# Density and lattice parameter a for crystals of space group Aem2 that contain tin: calculated values

The following table holds calculated values of the density and lattice parameter a for 17 crystals of space group Aem2 that contain tin. The calculations were done with r2SCAN in VASP. Unlike the other columns, the mean atomic mass follows from the formula and not from the calculations.

```
crystal        density (g/cm³)    a (Å)  mean atomic mass (u)
BeCu2SnSe4                 5.4   7.9401                  71.3
CdSnAs2                    5.5   8.6784                  95.2
ZnCuAgSnTe4                5.9   8.8491                 108.2
GaSn                       6.2  11.8311                  94.2
CuAgHgSnSe4                6.3   8.3184                 100.8
MgAg2SnTe4                 5.4   9.1636                 108.6
CdAg2SnSe2S2               5.2   8.4410                  83.6
CdCu2SnSe4                 5.6   8.2645                  84.3
Cu2ZnSnS4                  4.5   7.6815                  54.9
Cu2HgSnTe4                 6.6   8.8309                 119.6
MgSnSeC                    4.6   7.6352                  58.5
Cd2SiSnAs4                 5.3   8.5160                  83.9
CdCu2SnTeSe3               5.8   8.4400                  90.3
CdAg2SnSe4                 5.6   8.5863                  95.3
ZnBeGeSnP4                 4.0   7.6630                  48.7
CdAg2SnTe2Se2              5.7   8.9045                 107.5
Zn2GeSnAs4                 5.4   8.1608                  77.7
```

The lattice parameter a is largest for GaSn (11.8311 Å) and smallest for MgSnSeC (7.6352 Å). Where the mean atomic mass is higher, the lattice parameter a is mostly larger too. An exception is seen with Cu2HgSnTe4 and GaSn: Cu2HgSnTe4 has the higher mean atomic mass (119.6 u against 94.2 u), yet its lattice parameter a (8.8309 Å) is smaller than that of GaSn (11.8311 Å).